## Crystals of space group R3m: longitudinal speed of sound, formation energy and estimated Vickers hardness

In the table below, 9 crystals of space group R3m are listed together with their longitudinal speed of sound, formation energy and estimated Vickers hardness, which were calculated with PET-OMat-S using UPET 0.3.1.

| crystal | longitudinal speed of sound (km/s) | formation energy (eV/atom) | estimated Vickers hardness (GPa) |
|---|---|---|---|
| In2SbP | 3.74 | −0.12 | 3.1 |
| In3B2As5 | 4.22 | 0.19 | 3.9 |
| Al3GaSb3P | 4.80 | −0.21 | 4.7 |
| Al2In3As3P2 | 4.77 | −0.32 | 4.7 |
| AlGa3InAs5 | 4.62 | −0.32 | 5.2 |
| Al2Ga2InP5 | 6.14 | −0.45 | 6.6 |
| Ga3In4N7 | 5.90 | −0.13 | 10.2 |
| Al2GaIn2N5 | 6.95 | −0.57 | 12.7 |
| B5SbAs3P | 7.37 | 0.06 | 16.6 |

In this set, the estimated Vickers hardness is highest for B5SbAs3P and lowest for In2SbP, with values of 16.6 GPa and 3.1 GPa. A higher estimated Vickers hardness tends to go with a higher longitudinal speed of sound in this table. An exception is found in AlGa3InAs5 and Al3GaSb3P: AlGa3InAs5 has the higher estimated Vickers hardness of the two (5.2 GPa against 4.7 GPa), yet its longitudinal speed of sound is lower than that of Al3GaSb3P (4.62 km/s against 4.80 km/s).